For 15 crystals of space group Cm I calculated the effective hole mass, band gap and effective electron mass with LDA, using GPAW. The results are in the table. Before these runs, the structures had already been relaxed with r2SCAN+D3(BJ). Unlike the other columns, the mean atomic mass came from the formula alone.

```
crystal      mean atomic mass (u)  hole mass (mₑ)  band gap (eV)  electron mass (mₑ)
Be2Br3Cl                    48.86           3.290          5.119               0.305
Be2BrCl3                    34.05           3.426          5.731               0.343
WMo3S8                      60.68           0.736          0.841               0.723
GaIn3Se3S                   85.39           0.175          0.373               0.095
Ga6Te2Se3S                  78.54           0.266          0.659               0.136
Ga4Se3S                     68.48           0.271          0.918               0.128
Ga8Te2Se3S3                 71.63           0.312          0.735               0.145
In3TeSeS                    97.18           0.172          0.353               0.095
Ga6TeSe5                    78.40           0.198          0.610               0.099
AlIn7Te8                   115.72           0.106          0.306               0.065
AlIn7S8                     67.95           0.276          0.807               0.152
In3Se2S                     89.08           0.146          0.360               0.084
W3MoTeS7                    83.29           0.779          0.885               0.580
WMoSe2S2                    83.64           0.872          0.780               0.572
Ga6Se5S                     70.44           0.242          0.848               0.118
```

Crystals with a larger effective hole mass mostly had a larger effective electron mass as well. One exception was Be2Br3Cl: its effective hole mass was larger than that of WMo3S8 (3.290 mₑ against 0.736 mₑ), yet its effective electron mass was smaller (0.305 mₑ against 0.723 mₑ).